# Calculated volume per atom, density and formation energy for crystals that contain indium

This table contains 8 crystals that contain indium with their volume per atom, density and formation energy, calculated with PBEsol in VASP.

```
crystal    structure  volume per atom (Å³)  density (g/cm³)  formation energy (eV/atom)
AlInP2         P-6m2                  22.1            3.824                      −0.072
MnInF3           R3m                  15.0            5.004                      −1.986
AlIn6Sb7         R3m                  33.9            5.491                      −0.069
MnInO3            Cm                  11.4            6.317                      −1.688
Ga4In3N7         R3m                  13.1            6.530                      −0.288
GaIn6BN8       P-42m                  13.4            6.845                      −0.103
In2Ag9Au        Cmmm                  17.4           11.118                      −0.057
In3Ag6Au5       P3m1                  18.0           13.030                       0.015
```

- Crystals with a larger volume per atom tend to have a higher formation energy.
- One exception: volume per atom is 22.1 Å³ for AlInP2 and 17.4 Å³ for In2Ag9Au, while formation energy is −0.072 eV/atom for AlInP2 and −0.057 eV/atom for In2Ag9Au, so the formation energy of AlInP2 is lower despite its larger volume per atom.
- The tendency also fails for MnInF3 relative to Ga4In3N7. With volume per atom values of 15.0 Å³ and 13.1 Å³, MnInF3 has the larger volume per atom, whereas its formation energy of −1.986 eV/atom is lower than the value of −0.288 eV/atom for Ga4In3N7.
- The largest value of volume per atom belongs to AlIn6Sb7 (33.9 Å³), the smallest to MnInO3 (11.4 Å³).